# Volume per atom and formation energy in crystals that contain aluminium from calculations

I calculated the volume per atom and formation energy of 14 crystals that contain aluminium with PBEsol. The program used was VASP. The results are collected in the table. The mean atomic mass follows from the formula alone. No calculation was needed for it.

| crystal | mean atomic mass (u) | volume per atom (Å³) | formation energy (eV/atom) |
|---|---|---|---|
| Al2Cu2Ag2Au3 (P3m1) | 109.7 | 15.19 | -0.165 |
| Al2Co3Ir3 (P-6m2) | 100.9 | 12.63 | -0.239 |
| AlTlAs2 (P4/mmm) | 95.3 | 21.44 | 0.042 |
| AlAu2BiO4 (P-3m1) | 86.7 | 13.70 | -1.142 |
| Al2GaInSe6 (P-3m1) | 71.2 | 23.48 | -0.531 |
| AlCoNiRh (I-4m2) | 61.9 | 11.92 | -0.347 |
| ZrAlMoN3 (I4mm) | 42.7 | 10.10 | -1.154 |
| YAl3 (Cu3Au type) | 42.5 | 18.79 | -0.450 |
| LaYAl2O6 (Pmma) | 37.8 | 10.45 | -3.434 |
| TiCr3Al2C2 (P3m1) | 35.2 | 11.40 | -0.363 |
| V4AlGaB4 (Cmmm) | 34.4 | 10.01 | -0.600 |
| Al3In2BN6 (Cm) | 33.8 | 11.16 | -0.770 |
| YSc2AlN4 (I-4m2) | 32.7 | 11.49 | -1.654 |
| ScAlFe2O6 (R3) | 28.0 | 9.90 | -2.312 |

Among these crystals, the formation energy is highest for AlTlAs2, with 0.042 eV/atom. It is lowest for LaYAl2O6, with -3.434 eV/atom. The mean atomic mass and the formation energy seem to rise together. There may be exceptions to this. One exception can be seen when AlAu2BiO4 is compared with TiCr3Al2C2. AlAu2BiO4 has the higher mean atomic mass, 86.7 u against 35.2 u. But its formation energy is lower, -1.142 eV/atom against -0.363 eV/atom.